## Computed energy above the bulk, minimum direct gap and layer spacing for sheets that contain selenium

The table brings together 8 sheets that contain selenium and their energy above the bulk, minimum direct gap and layer spacing, every figure the result of a calculation with vdW-DF-cx, run in SIESTA.

```
crystal,form,energy above the bulk (J/m²),minimum direct gap (eV),layer spacing (Å)
In4TeSeS2,2 layers,0.3,1.16,8.49
MgIn2Se4,2 layers,0.3,0.49,13.30
InSe,2 layers,0.3,1.10,8.35
PtSnSe3S,2 layers,0.4,1.08,5.57
WSeS,2 layers,0.4,1.26,6.33
Ge2SeS,3 layers,0.6,1.11,5.36
MoTeSe,2 layers,0.4,1.29,6.53
GaInSe2,3 layers,0.3,0.87,8.28
```

The layer spacing spans the range from 5.36 Å for Ge2SeS to 13.30 Å for MgIn2Se4. As a loose trend, the energy above the bulk is lower in those crystals whose layer spacing is larger. Those 4 crystals that contain indium come out at 9.61 Å for the mean layer spacing, and the remaining crystals at 5.95 Å.